The table lists densities of states near the Fermi level for 12 crystals that contain carbon, calculated with revTPSS in VASP 6.6.1. The structures used here were relaxed with PBE in advance. Mean atomic masses follow from the formulas, not from the calculations.

\begin{tabular}{lrrr}
\hline
crystal & structure & mean atomic mass (u) & DOS within 0.2 eV of the Fermi level (states/eV per atom) \\
\hline
Mn3GeC & Pm-3m & 50 & 0.68 \\
ZrC2 & I4\_1/amd & 38 & 0.60 \\
ZrVCN & R3m & 42 & 0.45 \\
Nb2C & CdI2 type & 66 & 0.44 \\
Sc3CoBC3 & Cm & 30 & 0.43 \\
NbSi2Ge2C & P3m1 & 51 & 0.40 \\
Hf2Ti3CN4 & R3m & 57 & 0.35 \\
Ti2CN & R-3m & 30 & 0.33 \\
GePb3C2 & P3m1 & 120 & 0.23 \\
Hf4C3N & Pm-3m & 96 & 0.18 \\
ZrHf3C4 & R-3m & 84 & 0.14 \\
SiC & rock salt & 20 & 0.14 \\
\hline
\end{tabular}

Here the density of states near the Fermi level says little about the mean atomic mass. Averaged over the 3 crystals that contain hafnium, the density of states near the Fermi level is 0.22 states/eV per atom. Over the others it is 0.41 states/eV per atom.